## Results for crystals of space group P-6m2 that contain oxygen: elastic constant C33 and mean nearest-neighbour distance

This table collects calculated elastic constant C33 and mean nearest-neighbour distance for 11 crystals of space group P-6m2 that contain oxygen. The calculations used SevenNet-0 and were carried out in SevenNet 0.13.0.

```
crystal    C33 (GPa)  mean nearest-neighbour distance (Å)
TaInO2         236.3                               2.2527
KMg4AsO3        45.8                               2.1676
Tl2AgAuO4      210.8                               2.1389
La2ScFeO6      198.5                               2.1048
Lu2GaInO6      209.3                               2.0715
Sc2GaInO6      217.2                               2.0553
MgIn2SnO6      193.6                               2.0530
MgCuO2         258.5                               2.0516
LuSc2AlO6      276.0                               2.0199
Sc2AlInO6      246.3                               2.0160
Sc2AlGaO6      276.4                               1.9541
```

TaInO2 shows the largest mean nearest-neighbour distance in the table (2.2527 Å). The smallest mean nearest-neighbour distance belongs to Sc2AlGaO6 (1.9541 Å). Crystals with a higher elastic constant C33 tend to have a smaller mean nearest-neighbour distance, though not without exception. Compare TaInO2 and MgIn2SnO6: the elastic constant C33 is 236.3 GPa for TaInO2 and 193.6 GPa for MgIn2SnO6, so TaInO2 has the higher elastic constant C33. Its mean nearest-neighbour distance is nevertheless larger, at 2.2527 Å against 2.0530 Å.

Not every crystal here is known to be makeable. Some exist only on paper, and calculations of this kind do not settle the question.